# Calculated lattice parameter c and formation energy for crystals of space group R3 that contain iodine

This table holds lattice parameter c and formation energy for 6 crystals of space group R3 that contain iodine. The values come from rVV10 calculations in the unnamed plane-wave code.

| crystal | c (Å) | formation energy (eV/atom) |
|---|---|---|
| NiIClO8 | 21.81 | -0.1617 |
| TiAlI6 | 19.89 | -1.0607 |
| TiCrI6 | 19.74 | -0.9591 |
| PtIClO8 | 22.28 | 0.0236 |
| PdIClO8 | 21.99 | 0.0047 |
| TiFeI6 | 19.68 | -0.8543 |

- PtIClO8 has the highest formation energy in the table (0.0236 eV/atom), and TiAlI6 has the lowest (-1.0607 eV/atom).
- Crystals with a larger lattice parameter c mostly have a higher formation energy.
- TiAlI6 runs against this: its lattice parameter c is larger than that of TiFeI6 (19.89 Å against 19.68 Å), but its formation energy is lower (-1.0607 eV/atom against -0.8543 eV/atom).